### Calculated shear modulus, volume per atom and elastic constant C11 for crystals that contain zinc

Below you will find shear modulus, volume per atom and elastic constant C11 of 14 crystals that contain zinc. The numbers come from PET-OMat-S calculations run in UPET 0.3.1.

| crystal | shear modulus (GPa) | volume per atom (Å³) | C11 (GPa) |
|---|---|---|---|
| HfZn3 (Fm-3m) | 20.41 | 16.31 | 130.80 |
| Zn3TeS2 (I-4m2) | 26.62 | 23.13 | 104.74 |
| ZnCrSe2 (P3m1) | 11.14 | 24.08 | 71.44 |
| ScZn3Ag4 (Im-3m) | 13.34 | 17.41 | 79.84 |
| SrZn3Ga (I4mm) | 19.24 | 20.89 | 78.57 |
| Zn3Cd2TeS4 (R3m) | 20.79 | 24.15 | 78.14 |
| La2Zn3Ni4Ge3 (P6/mmm) | 43.20 | 16.73 | 145.56 |
| Zn2CdSe2S (I-4m2) | 23.74 | 24.33 | 91.54 |
| Li2Zn (P6/mmm) | 17.20 | 15.25 | 52.16 |
| ZnIn2S4 (P-42m) | 21.95 | 24.75 | 59.99 |
| ZnCo (NiAs type) | 48.41 | 12.25 | 204.56 |
| Ti4ZnSnC2 (P-6m2) | 75.87 | 14.49 | 252.34 |
| NbZn2Ni9 (P4/mmm) | 79.21 | 11.70 | 249.74 |
| Zn5HgTeSe5 (P3m1) | 22.21 | 25.75 | 78.07 |

Sorting by elastic constant C11 mostly sorts by shear modulus as well: crystals with a higher elastic constant C11 generally show a higher shear modulus. ScZn3Ag4 goes against this: its elastic constant C11 is higher than that of ZnIn2S4 (79.84 GPa against 59.99 GPa), yet its shear modulus is lower (13.34 GPa against 21.95 GPa). For shear modulus, the range runs from 11.14 GPa for ZnCrSe2 up to 79.21 GPa for NbZn2Ni9.